## The net spin moment per atom and degree of spin polarisation near the Fermi level of crystals that contain manganese

For 6 crystals that contain manganese, the net spin moment per atom and degree of spin polarisation near the Fermi level were calculated with PBE+D2, using Quantum ESPRESSO. The results are collected in the table that follows. Before these calculations, the structures were relaxed with a different method, PBEsol. The column for mean atomic mass stands apart from the others, since it is obtained from the formula alone.

| crystal | net moment per atom (μB) | mean atomic mass (u) | degree of spin polarisation (%) |
|---|---|---|---|
| LiMnPd2 (Heusler) | 1.13 | 68.7 | 6 |
| MgMnGe (P4/nmm) | 0.65 | 50.6 | 21 |
| CaMn2S3 (P-3m1) | 1.62 | 41.0 | 37 |
| CaMn2Te3 (P-3m1) | 1.60 | 88.8 | 17 |
| CaMn2Se3 (P-3m1) | 1.63 | 64.5 | 23 |
| MnCuPd2 (Heusler) | 1.12 | 82.8 | 6 |

Crystals with a higher mean atomic mass tend, on the whole, to have a lower degree of spin polarisation near the Fermi level. The trend fails for CaMn2Te3 against LiMnPd2: CaMn2Te3 leads in mean atomic mass (88.8 u against 68.7 u), but its degree of spin polarisation near the Fermi level is higher (17 % against 6 %). A mean degree of spin polarisation near the Fermi level of 26 % is found for the 3 entries that contain calcium, compared with 11 % for the rest.